In this example, 10 crystals that contain gallium are compared. Their minimum direct gaps were calculated with PBEsol, using FLEUR MaX-R8.1. The mean atomic mass in the table is not a result of the calculations. It follows directly from the formula.

\begin{tabular}{lrr}
\hline
crystal & mean atomic mass (u) & minimum direct gap (eV) \\
\hline
ScAl2GaO6 (P-3m1) & 26.46 & 3.38 \\
YSc2Ga2N5 (R-3m) & 38.83 & 1.52 \\
Al2GaAsP2 (I-4m2) & 43.43 & 1.61 \\
GaInO3 (R3m) & 46.51 & 0.75 \\
YGaN2 (P3m1) & 46.66 & 1.14 \\
GaInCu2O4 (P2/m) & 46.95 & 0.60 \\
Ga2S3 (R-3c) & 47.13 & 0.70 \\
LuGaO3 (R3m) & 58.54 & 1.39 \\
AlGa2Sb3 (I-4m2) & 88.62 & 0.36 \\
AlGa3Sb4 (Cm) & 90.40 & 0.20 \\
\hline
\end{tabular}

- When the crystals are compared in pairs, the one with the higher mean atomic mass usually has the smaller minimum direct gap.
- An exception to this tendency is formed by LuGaO3 and GaInO3. The mean atomic mass of LuGaO3 is higher (58.54 u against 46.51 u), yet its minimum direct gap (1.39 eV) is larger than that of GaInO3 (0.75 eV).
- The largest minimum direct gap in the table is found for ScAl2GaO6 (3.38 eV), and the smallest minimum direct gap for AlGa3Sb4 (0.20 eV).